## Computed Debye temperature, elastic constant C33 and elastic constant C12 of some crystals of space group I4_1md

Calculations with r2SCAN in VASP 6.6.1 give the Debye temperature, elastic constant C33 and elastic constant C12 of the 9 crystals of space group I4_1md collected in the table. Unlike the other columns, the mean atomic mass was not calculated but taken from the formula.

```
crystal   mean atomic mass (u)  elastic Debye temperature (K)  C33 (GPa)  C12 (GPa)
TaP                        106                            443        311     168.58
TaAs                       128                            370        261     158.15
TaS                        107                            397        297     156.73
NbN                         53                            813        647     152.33
NbS                         62                            520        279     135.40
VS                          42                            664        294      94.85
TiS                         40                            661        256      89.28
Ga2TeS2                     66                            257         56      13.11
Ga2TeSe2                    85                            208         45      12.42
```

On the whole, the Debye temperature is lower where the mean atomic mass is higher, though the tendency is not without exceptions. The tendency has exceptions. One is TaP, which has a higher mean atomic mass than Ga2TeS2 (106 u against 66 u) but a Debye temperature of 443 K, higher than the 257 K of Ga2TeS2. In the series VS 664 K, NbS 520 K, TaS 397 K, only one element changes, moving down its group, and the Debye temperature falls at each step.